We calculated the ionisation energy and minimum direct gap of 7 sheets that contain iodine with PBEsol+D3(BJ) in GPAW 26.7.0 and give the results in the table. Before these calculations, the structures had been relaxed with PBE+D3(BJ).

| crystal | form | ionisation energy (eV) | minimum direct gap (eV) |
|---|---|---|---|
| MgHgI4 | single layer | 6.181 | 2.0 |
| SbAsI6 | single layer | 5.797 | 2.1 |
| PbI2 | 2 layers | 6.268 | 2.4 |
| CdI2 | 3 layers | 6.173 | 2.6 |
| BiI3 | single layer | 6.229 | 2.6 |
| LiIO4 | single layer | 8.422 | 3.1 |
| Li4I2O | 2 layers | 6.012 | 4.6 |

Sorted by ionisation energy, the crystals show no clear pattern in their minimum direct gaps. Of the crystals in the table, Li4I2O has the largest minimum direct gap, 4.6 eV, and MgHgI4 the smallest, 2.0 eV.